## Results for crystals of three elements: elastic constant C44, c-axis Drude plasma energy and product of resistivity and mean free path

Below are 16 crystals of three elements with their elastic constant C44, c-axis Drude plasma energy and product of resistivity and mean free path, as calculated in the unnamed plane-wave code with r2SCAN.

| crystal | structure | C44 (GPa) | c-axis Drude plasma energy (eV) | resistivity × mean free path (×10⁻¹⁶ Ω m²) |
|---|---|---|---|---|
| TiCuAg | P3m1 | 38.38 | 3.176 | 9.280 |
| MoSiAs | P4/nmm | 90.51 | 3.744 | 12.703 |
| TiAl2Ag | I-4m2 | 53.20 | 5.651 | 9.585 |
| Mg2Ni3N | R-3m | 36.31 | 5.386 | 11.639 |
| NbW2C3 | P-6m2 | 202.29 | 2.005 | 14.511 |
| PtRhMo2 | P4mm | 91.51 | 4.309 | 9.213 |
| Al3CuAg | P3m1 | 38.91 | 5.670 | 14.130 |
| TaAlCo2 | P4/mmm | 127.26 | 5.447 | 8.588 |
| NbMoN | P3m1 | 73.19 | 7.304 | 6.751 |
| AlCu2Ag | P-3m1 | 43.26 | 6.976 | 10.157 |
| TaNbRu2 | P4/mmm | 76.71 | 5.239 | 8.271 |
| TaVC | P3m1 | 96.27 | 3.156 | 23.021 |
| TaNb2C3 | P-3m1 | 250.00 | 7.061 | 8.147 |
| VWSi4 | P4/mmm | 226.13 | 2.695 | 19.172 |
| HfTiN2 | P4/mmm | 148.08 | 7.880 | 6.336 |
| Zr2BC | P-3m1 | 163.84 | 6.565 | 12.076 |

In terms of elastic constant C44, Mg2Ni3N sits at the low end with 36.31 GPa and TaNb2C3 at the high end with 250.00 GPa. For these crystals, knowing the elastic constant C44 tells you little about the c-axis Drude plasma energy. Looking at the 4 crystals that contain carbon, their elastic constant C44 averages 178.10 GPa. The other crystals average 86.95 GPa. TiCuAg and Al3CuAg are a good example that a similar elastic constant C44 does not mean a similar c-axis Drude plasma energy: 38.38 GPa and 38.91 GPa, but 3.176 eV and 5.670 eV.